Using VASP with PBEsol, we computed the distance to the site's neighbours and change in volume per atom of 12 point defects in crystals that contain nitrogen. The table gives the values.

```
crystal    crystal structure                      defect  mean distance to neighbours (Å)  change in volume (%)
HfN                rock salt                      25% Sn                            2.289                  5.93
InN                 wurtzite                    12.5% Cd                            2.220                  0.54
ZrTiN2                  R-3m  Hf-doped, cell of 28 atoms                            2.213                 −0.24
WN                   WC type                    5.56% Mo                            2.213                 −0.01
AlGa2N3               Cmc2_1  Hg-doped, cell of 24 atoms                            2.193                  4.25
Ti2CN                   R-3m  Mo-doped, cell of 28 atoms                            2.151                  0.27
HfSi2N4                 Imma                    12.5% Sb                            2.102                  6.75
Al2GaN3                   Cm  Sc-doped, cell of 36 atoms                            2.051                  1.78
Al5GaP3N3                 Cm   O-doped, cell of 36 atoms                            2.037                  0.52
In6AsN5                   R3                    16.7% Ti                            1.959                 −2.59
TiPN3                   Amm2  Fe-doped, cell of 30 atoms                            1.941                 −0.74
Al2B3N5                   Cm                    16.7% Si                            1.765                  4.65
```

Sorting the crystals by change in volume per atom did not bring the distance to the site's neighbours into any clear order. The distance to the site's neighbours ranged from 1.765 Å for Al2B3N5 with 16.7% Si to 2.289 Å for HfN with 25% Sn.